This entry holds the density, band gap and effective electron mass of 11 crystals that contain indium, as calculated with WC in SIESTA.

| crystal | structure | density (g/cm³) | band gap (eV) | electron mass (mₑ) |
|---|---|---|---|---|
| KInS2 | I4/mcm | 3.6 | 2.12 | 0.29 |
| CsInS2 | I4/mcm | 4.4 | 2.10 | 0.30 |
| LiInSe2 | Pna2_1 | 4.4 | 1.65 | 0.21 |
| GaInO3 | R3c | 6.9 | 1.45 | 0.16 |
| ScAlIn2N4 | Cm | 5.3 | 1.32 | 0.19 |
| GaInS3 | Cc | 4.0 | 1.15 | 0.20 |
| Al2Ga3InP6 | P3m1 | 3.6 | 0.95 | 0.17 |
| Sc4AlGa2InN8 | Cm | 5.6 | 0.83 | 0.39 |
| Sc4In3N7 | R3m | 6.2 | 0.76 | 0.48 |
| Sc3InN4 | Pm-3m | 5.4 | 0.42 | 0.28 |
| In5AsP4 | I-4m2 | 4.9 | 0.41 | 0.03 |

Of all entries, Sc4In3N7 shows the largest effective electron mass (0.48 mₑ) and In5AsP4 the smallest (0.03 mₑ). Knowing the density of a crystal here says little about its effective electron mass. Among the 4 crystals that contain scandium, the mean effective electron mass is 0.34 mₑ, compared with 0.19 mₑ for the remaining ones.